For 10 crystals of space group P4mm, the densities of states near the Fermi level were calculated with PW91 in SIESTA 5.4.2. The values are given below. The crystal structures had been relaxed beforehand with PBEsol. Mean atomic masses are taken from the formulas, not from the calculations.

| crystal | DOS within 0.2 eV of the Fermi level (states/eV per atom) | mean atomic mass (u) |
|---|---|---|
| ScCoBC | 0.567 | 31.7 |
| Cu2Hg3Pt3 | 0.350 | 164.3 |
| WMoSi3Ge | 0.121 | 72.8 |
| Al3PtRhRu | 0.223 | 80.0 |
| NbAlCoCu | 0.622 | 60.6 |
| Al3NiPtRh | 0.359 | 72.9 |
| Al3CuPtRh | 0.350 | 73.7 |
| RuBiO3 | 0.482 | 71.6 |
| Al3AgPtRh | 0.351 | 81.1 |
| Li2Cr2CS | 0.673 | 27.0 |

A higher density of states near the Fermi level tends to go with a lower mean atomic mass, though not in every case. Al3AgPtRh and WMoSi3Ge run against this. Al3AgPtRh has the higher density of states near the Fermi level (0.351 states/eV per atom against 0.121 states/eV per atom), but its mean atomic mass, 81.1 u, is higher than the 72.8 u of WMoSi3Ge. Li2Cr2CS has the highest density of states near the Fermi level (0.673 states/eV per atom) and WMoSi3Ge the lowest density of states near the Fermi level (0.121 states/eV per atom).

Whether each of these crystals can actually be made is not established by such calculations, and some are known only on paper.